Crystals of space group P4/mmm: maximum zone-centre phonon frequency without LO shift, mean nearest-neighbour distance, density of states near the Fermi level and minimum optical phonon frequency

Values of maximum zone-centre phonon frequency without LO shift, mean nearest-neighbour distance, density of states near the Fermi level and minimum optical phonon frequency for 6 crystals of space group P4/mmm. They were calculated in VASP with r2SCAN.

| crystal | max. phonon at Γ, no LO shift (cm⁻¹) | mean nearest-neighbour distance (Å) | DOS within 0.2 eV of the Fermi level (states/eV per atom) | min. optical phonon at Γ (cm⁻¹) |
|---|---|---|---|---|
| InCuPt2 | 193.3 | 2.7683 | 0.259 | 96 |
| MgRu | 295.9 | 2.7062 | 1.367 | 203 |
| NbAlCo2 | 358.8 | 2.5000 | 0.672 | 169 |
| Al2CuRu | 420.6 | 2.5646 | 0.280 | 146 |
| Al4Ni3Ru | 428.9 | 2.4979 | 0.341 | 165 |
| TaNbC2 | 594.5 | 2.2369 | 0.325 | 178 |

For mean nearest-neighbour distance, the top value is 2.7683 Å, for InCuPt2. The bottom value is 2.2369 Å, for TaNbC2. The maximum zone-centre phonon frequency without LO shift mostly runs against the mean nearest-neighbour distance. A larger mean nearest-neighbour distance tends to mean a lower maximum zone-centre phonon frequency without LO shift. Compare Al2CuRu with NbAlCo2. Al2CuRu has the larger mean nearest-neighbour distance (2.5646 Å against 2.5000 Å), but its maximum zone-centre phonon frequency without LO shift is higher (420.6 cm⁻¹ against 358.8 cm⁻¹).